For 11 crystals that contain antimony, the table lists Poisson's ratio, bulk modulus, Debye temperature and effective hole mass. These are calculated values, obtained with PBEsol in the unnamed code.

| crystal | structure | Poisson's ratio | bulk modulus (GPa) | elastic Debye temperature (K) | hole mass (mₑ) |
|---|---|---|---|---|---|
| ZnSiSb2 | I-42d | 0.262 | 57 | 275 | 0.1 |
| ZnSiSbAs | I2_12_12_1 | 0.260 | 64 | 310 | 0.1 |
| Zn2Si2SbAs3 | C2 | 0.256 | 69 | 336 | 0.1 |
| Ga6SbAsP4 | C222 | 0.245 | 75 | 371 | 0.2 |
| LiLuRhSb | F-43m | 0.279 | 113 | 313 | 0.3 |
| Li9Sb2As | Immm | 0.170 | 35 | 390 | 0.3 |
| Al6SbAsP4 | C222 | 0.276 | 77 | 434 | 0.3 |
| LiYRhSb | F-43m | 0.276 | 107 | 348 | 0.3 |
| Li9SbAs2 | Immm | 0.175 | 37 | 423 | 0.3 |
| LiScRhSb | F-43m | 0.278 | 119 | 387 | 0.4 |
| Cd2BiSbO6 | R3 | 0.353 | 119 | 309 | 2.2 |

The Poisson's ratio is highest for Cd2BiSbO6, at 0.353, and lowest for Li9Sb2As, at 0.170. If you compare two crystals, the one with the higher bulk modulus usually has the higher Poisson's ratio as well.

Ga6SbAsP4 goes against this: its bulk modulus is higher than that of ZnSiSb2 (75 GPa against 57 GPa), yet its Poisson's ratio is lower (0.245 against 0.262). The 6 crystals that contain arsenic have a mean Poisson's ratio of 0.230, compared with 0.290 for the rest.